Densities of states near the Fermi level of crystals that contain bismuth from calculation

Using GPAW with revPBE, we calculated the densities of states near the Fermi level of 15 crystals that contain bismuth, and the results are collected in the table. Prior to these calculations, PBE was used to relax the structures. The mean atomic mass needs no calculation beyond the formula itself.

<table>
<tr><th>crystal</th><th>DOS within 0.2 eV of the Fermi level (states/eV per atom)</th><th>mean atomic mass (u)</th></tr>
<tr><td>LaBi (rock salt)</td><td>0.13</td><td>173.9</td></tr>
<tr><td>In2Au2Bi (P3m1)</td><td>0.42</td><td>166.5</td></tr>
<tr><td>YBi (rock salt)</td><td>0.15</td><td>148.9</td></tr>
<tr><td>In2Ag2Bi (P3m1)</td><td>0.40</td><td>130.9</td></tr>
<tr><td>In2Pd2Bi (P3m1)</td><td>0.46</td><td>130.3</td></tr>
<tr><td>ZnSiBi2 (R3m)</td><td>0.26</td><td>127.9</td></tr>
<tr><td>In2Ni2Bi (P3m1)</td><td>0.55</td><td>111.2</td></tr>
<tr><td>TaPb2BiO6 (P4/mmm)</td><td>0.16</td><td>90.0</td></tr>
<tr><td>Cu2GeBiP (P4mm)</td><td>0.33</td><td>87.9</td></tr>
<tr><td>Cr2BiP (P-6m2)</td><td>0.51</td><td>86.0</td></tr>
<tr><td>Ni4BiAs3 (Pmm2)</td><td>0.63</td><td>83.6</td></tr>
<tr><td>Sr2TaBiO6 (P4/mmm)</td><td>0.09</td><td>66.1</td></tr>
<tr><td>BiFeO3 (R3c)</td><td>0.60</td><td>62.6</td></tr>
<tr><td>AlFeBi2O6 (P4/mmm)</td><td>0.32</td><td>59.7</td></tr>
<tr><td>TiAlBi2O6 (P4/mmm)</td><td>0.29</td><td>58.9</td></tr>
</table>

Ni4BiAs3 has the highest density of states near the Fermi level in the table, at 0.63 states/eV per atom, and Sr2TaBiO6 the lowest, at 0.09 states/eV per atom. In this set, knowing the density of states near the Fermi level of a crystal says little about its mean atomic mass.